# Calculated mean nearest-neighbour distance, shear modulus and elastic constant C11 for crystals of three elements

Using UPET 0.3.1 and PET-MAD-S 1.6, the mean nearest-neighbour distance, shear modulus and elastic constant C11 were calculated for 17 crystals of three elements. The results are tabulated below.

```
crystal	structure	mean nearest-neighbour distance (Å)	shear modulus (GPa)	C11 (GPa)
Sc2AlN3	P4/mmm	2.116	177	456.2
ZrHf3N4	I4/mmm	2.262	129	520.1
MoTe2O9	P4/mmm	1.893	129	555.0
WSiC2	P6_3mc	1.915	110	394.1
Ti5SiN8	R-3m	1.948	105	417.9
Nb2SiC	R-3m	2.322	83	287.0
AlB2As3	I-4m2	2.167	77	198.2
Sc2Zr2Al3	P6/mmm	2.824	57	152.0
BeGeAs2	R3m	2.312	49	143.0
SrMgS2	R-3m	2.755	38	107.0
Y2MgSb2	P4/mbm	3.044	36	79.3
GePb5C4	R3m	2.349	30	116.5
In4As3P	P-43m	2.599	25	78.7
Mg5TeS4	I-4m2	2.496	20	86.5
Hg2SeS	P6_3mc	2.601	13	67.7
KPtF3	cubic perovskite	2.338	12	130.3
Rb4PBr	P-6m2	3.383	5	24.9
```

- Among the crystals listed, Sc2AlN3 has the highest shear modulus, at 177 GPa, while Rb4PBr has the lowest, at 5 GPa.
- Taken as a whole, the entries with a higher shear modulus also show a higher elastic constant C11 in most cases.
- The trend does not hold for Y2MgSb2 and KPtF3. Although the shear modulus of Y2MgSb2 is higher (36 GPa compared with 12 GPa), its elastic constant C11 of 79.3 GPa is lower than the 130.3 GPa of KPtF3.
- Of the crystals in the table, 3 contain nitrogen. Their mean shear modulus is 137 GPa, while that of the rest is 49 GPa.